The table lists the mean nearest-neighbour distance and density of states near the Fermi level of 10 films that contain titanium, calculated with r2SCAN in VASP.

| crystal | crystal structure | film | mean nearest-neighbour distance (Å) | DOS within 0.2 eV of the Fermi level (states/eV per atom) |
|---|---|---|---|---|
| TiNbC2(11-20) | R-3m | 4.6 Å | 2.1461 | 0.52 |
| TiTaC(11-20) | P3m1 | 7.6 Å | 2.0792 | 0.66 |
| ZrTiSi3Ge(100) | C2 | 8.7 Å | 2.5141 | 0.45 |
| Ti2SiGe(100) | Pmn2_1 | 9.2 Å | 2.4940 | 0.49 |
| Ti2Mo2CN(010) | Imm2 | 4.2 Å | 2.0456 | 0.62 |
| TiPtGe2(010) | Pmc2_1 | 12.9 Å | 2.5295 | 0.57 |
| LiTiO2(001) | I4_1/amd | 8.4 Å | 2.0107 | 0.23 |
| Ti5MoN6(100) | C2/m | 13.4 Å | 2.0627 | 0.44 |
| Ti2CuRu(110) | P4/mmm | 4.3 Å | 2.4873 | 0.90 |
| Ti2NiIrSi2(100) | Pmn2_1 | 5.6 Å | 2.3798 | 0.94 |

Sorting by the density of states near the Fermi level did not bring the mean nearest-neighbour distance into any clear order here. TiPtGe2(010) had the largest mean nearest-neighbour distance, at 2.5295 Å, and LiTiO2(001) the smallest, at 2.0107 Å.